Below are 8 crystals of three elements with their extinction coefficient at 589 nm, band gap, refractive index at 193 nm and reflectance at 589 nm. All values come from MGGAC calculations run in VASP. The geometries used here were relaxed with r2SCAN in a separate step.

| crystal | structure | extinction coefficient at 589 nm | band gap (eV) | refractive index at 193 nm | reflectance at 589 nm (%) |
|---|---|---|---|---|---|
| CuInS2 | P-4m2 | 0.350 | 0.62 | 2.419 | 23.08 |
| TiSnF6 | Fm-3m | 0.000 | 2.55 | 2.198 | 6.93 |
| YCuS2 | P-4m2 | 0.025 | 1.81 | 2.178 | 24.57 |
| Y3AlN | Pm-3m | 2.901 | 0.00 | 1.558 | 50.84 |
| Pb3Te2Se | I4/mmm | 1.350 | 0.92 | 1.365 | 50.87 |
| Ge3Te2Se | I4/mmm | 5.685 | 0.17 | 1.306 | 71.86 |
| Lu3AlN | Pm-3m | 2.969 | 0.00 | 1.263 | 52.29 |
| TiSnBr6 | Fm-3m | 0.300 | 1.47 | 1.030 | 28.60 |

CuInS2 has the highest refractive index at 193 nm, at 2.419. TiSnBr6 has the lowest, at 1.030. The reflectance at 589 nm mostly runs against the refractive index at 193 nm. A crystal whose refractive index at 193 nm is higher usually has a lower reflectance at 589 nm. Compare Pb3Te2Se and TiSnBr6: the refractive index at 193 nm of Pb3Te2Se is higher (1.365 against 1.030), while its reflectance at 589 nm of 50.87 % is higher than the 28.60 % of TiSnBr6.